This table covers 16 crystals that contain cadmium. It shows maximum zone-centre phonon frequency without LO shift, mean nearest-neighbour distance and minimum optical phonon frequency. Each value is a PET-OMAD-S result from UPET.

<table>
<tr><th>crystal</th><th>max. phonon at Γ, no LO shift (cm⁻¹)</th><th>mean nearest-neighbour distance (Å)</th><th>min. optical phonon at Γ (cm⁻¹)</th></tr>
<tr><td>BeCd2SeS2 (Imm2)</td><td>501.12</td><td>2.358</td><td>47</td></tr>
<tr><td>Zn3CdHgS5 (R3m)</td><td>332.92</td><td>2.370</td><td>27</td></tr>
<tr><td>TiZnCdSe4 (I-4)</td><td>328.35</td><td>2.440</td><td>57</td></tr>
<tr><td>ZnCdAsI (R3m)</td><td>258.49</td><td>2.526</td><td>37</td></tr>
<tr><td>CdHgS2 (P3m1)</td><td>290.18</td><td>2.530</td><td>29</td></tr>
<tr><td>Sc2CdSe4 (I-4)</td><td>286.17</td><td>2.567</td><td>49</td></tr>
<tr><td>Cd6TeSe3S2 (C2)</td><td>270.50</td><td>2.577</td><td>40</td></tr>
<tr><td>Cd4Hg2Se5S (P3m1)</td><td>251.91</td><td>2.613</td><td>18</td></tr>
<tr><td>CdHgTeSe (R3m)</td><td>154.63</td><td>2.693</td><td>18</td></tr>
<tr><td>ZnCdHgTe3 (Cm)</td><td>177.20</td><td>2.694</td><td>27</td></tr>
<tr><td>MgCd2Te3 (I-4m2)</td><td>256.61</td><td>2.800</td><td>34</td></tr>
<tr><td>CdTe (P6_222)</td><td>170.97</td><td>2.838</td><td>19</td></tr>
<tr><td>Cd3Te2Se (I4/mmm)</td><td>139.32</td><td>2.860</td><td>11</td></tr>
<tr><td>Cd2Pb3Te2S3 (R3m)</td><td>226.04</td><td>2.903</td><td>32</td></tr>
<tr><td>Hf2CdAg (P4mm)</td><td>157.80</td><td>2.947</td><td>83</td></tr>
<tr><td>CdPbTe2 (R-3m)</td><td>123.11</td><td>3.062</td><td>56</td></tr>
</table>

In most cases, the maximum zone-centre phonon frequency without LO shift is lower when the mean nearest-neighbour distance is larger. This is a tendency, not a law. Cd2Pb3Te2S3 goes against this. Its mean nearest-neighbour distance is larger than that of CdHgTeSe, 2.903 Å against 2.693 Å. Yet its maximum zone-centre phonon frequency without LO shift is higher: 226.04 cm⁻¹ against 154.63 cm⁻¹.